So far, 6 crystals of two elements have been calculated with PBE+D4 in the unnamed plane-wave code, and their cohesive energies are listed in the table. Mean atomic masses were taken from the formulas, not from the calculations.

| crystal | structure | cohesive energy (eV/atom) | mean atomic mass (u) |
|---|---|---|---|
| ZrB2 | AlB2 type | 7.6 | 37.61 |
| RuAl | CsCl type | 6.2 | 64.03 |
| AlB2 | AlB2 type | 5.7 | 16.20 |
| CoSi2 | fluorite | 5.6 | 38.37 |
| CoSb | NiAs type | 4.5 | 90.35 |
| CsCl | CsCl type | 3.2 | 84.18 |

Among these crystals, ZrB2 has the highest cohesive energy (7.6 eV/atom) and CsCl the lowest (3.2 eV/atom). Where the mean atomic mass is higher, the cohesive energy is usually lower. For ZrB2 and AlB2, things go the other way: ZrB2 leads in mean atomic mass with 37.61 u against 16.20 u, but its cohesive energy is higher, at 7.6 eV/atom compared with 5.7 eV/atom.